Data for films that contain iron: work function and net spin moment per atom

Calculations with LDA in SIESTA 5.4.2 were performed for 7 films that contain iron, and the resulting work function and net spin moment per atom are collected in the table below. Relaxation of the crystal structures had been carried out with PBEsol in advance.

| crystal | crystal structure | film | work function (eV) | net moment per atom (μB) |
|---|---|---|---|---|
| NbFe2(10-10) | P6_3/mmc | 8.1 Å | 4.06 | 0.7 |
| FeNiB(110) | Fmmm | 3.6 Å | 4.61 | 0.7 |
| FePd(11-20) | R-3m | 8.0 Å | 4.61 | 1.6 |
| FeCoNi(11-20) | P3m1 | 4.9 Å | 4.29 | 1.7 |
| FeCo2Ni(110) | P4/mmm | 5.2 Å | 4.79 | 1.7 |
| FeCo(010) | Cmme | 5.9 Å | 5.02 | 2.2 |
| MnFe3NiPt(110) | P4mm | 3.6 Å | 4.65 | 2.3 |

Of the crystals listed, FeCo(010) has the largest work function, at 5.02 eV, and NbFe2(10-10) the smallest, at 4.06 eV. A larger work function tends to go with a larger net spin moment per atom in this table. FeNiB(110) and FeCoNi(11-20) run against this tendency. Although FeNiB(110) has the larger work function (4.61 eV, compared with 4.29 eV for FeCoNi(11-20)), its net spin moment per atom of 0.7 μB is smaller than the 1.7 μB of FeCoNi(11-20).